A table of distance to the site's neighbours and change in volume per atom for point defects in crystals that contain tellurium

Using UPET with PET-OMat-S, the distance to the site's neighbours and change in volume per atom were calculated for 11 point defects in crystals that contain tellurium, and the table below gives the values.

| crystal | crystal structure | defect | mean distance to neighbours (Å) | change in volume (%) |
|---|---|---|---|---|
| MgZn3Te4 | P-43m | 8.33% Ga | 2.72 | 0.685 |
| PbTe | rock salt | Bi-doped, cell of 32 atoms | 3.22 | −0.208 |
| Ga3Te4 | Fd-3m | Al-doped, cell of 28 atoms | 2.83 | −0.424 |
| Fe2TeO6 | P4_2/mnm | Nb-doped, cell of 36 atoms | 2.01 | 0.351 |
| Ge4TeSe2S | R3m | Cl-doped, cell of 32 atoms | 2.88 | 0.186 |
| ZnTe | wurtzite | 5.56% Fe | 2.65 | −0.149 |
| Sn2TeSe | R-3m | Bi-doped, cell of 28 atoms | 3.13 | 1.173 |
| SnPbTeS | R3m | 7.69% Cl | 3.27 | −0.093 |
| Cd2TeSe | P-4m2 | As-doped, cell of 32 atoms | 2.61 | 0.050 |
| CdTe | zinc blende | Cl-doped, cell of 32 atoms | 2.97 | 0.020 |
| PtTeSe | P-3m1 | Nb-doped, cell of 24 atoms | 2.83 | 13.122 |

Of all the entries, SnPbTeS with 7.69% Cl reaches the largest distance to the site's neighbours and Nb-doped Fe2TeO6 the smallest distance to the site's neighbours, at 3.27 Å and 2.01 Å respectively. As far as this table shows, the distance to the site's neighbours cannot be told from the change in volume per atom.